Calculated formation energy and mean nearest-neighbour distance of 10 crystals that contain scandium are given below. Method: PET-OMat-S. Program: UPET. Mean atomic mass is fixed by the formula and is not a calculated quantity.

```
crystal         structure  formation energy (eV/atom)  mean nearest-neighbour distance (Å)  mean atomic mass (u)
YSc                  R-3m                      0.0758                               3.4068                  66.9
Sc4Au4Ge3Sn         P-43m                     −0.7138                               2.7315                 108.7
ScAuGe       half-Heusler                     −0.7077                               2.7238                 104.9
Mg2ScTaS6           Fm-3m                     −0.7100                               2.6069                  46.7
ScNbCS                R3m                     −1.0552                               2.3412                  45.5
YSc2GaN4            I-4m2                     −1.3217                               2.2458                  38.1
Sc3GaN4            I4/mmm                     −1.4397                               2.2144                  32.6
Sc4Ga3N7               Cm                     −1.0977                               2.1385                  34.8
YScGa2N4             P4mm                     −0.8821                               2.0470                  41.2
ScNi6TeC2S             Pm                     −0.1044                               2.0135                  52.8
```

YSc has the highest formation energy in the table (0.0758 eV/atom), Sc3GaN4 the lowest (−1.4397 eV/atom). Crystals with a higher mean atomic mass mostly have a higher formation energy as well. Sc4Au4Ge3Sn and ScNi6TeC2S depart from this. The mean atomic mass of Sc4Au4Ge3Sn is higher (108.7 u against 52.8 u), but its formation energy is lower (−0.7138 eV/atom against −0.1044 eV/atom). The 4 crystals that contain gallium have a mean formation energy of −1.1853 eV/atom, the others one of −0.5359 eV/atom.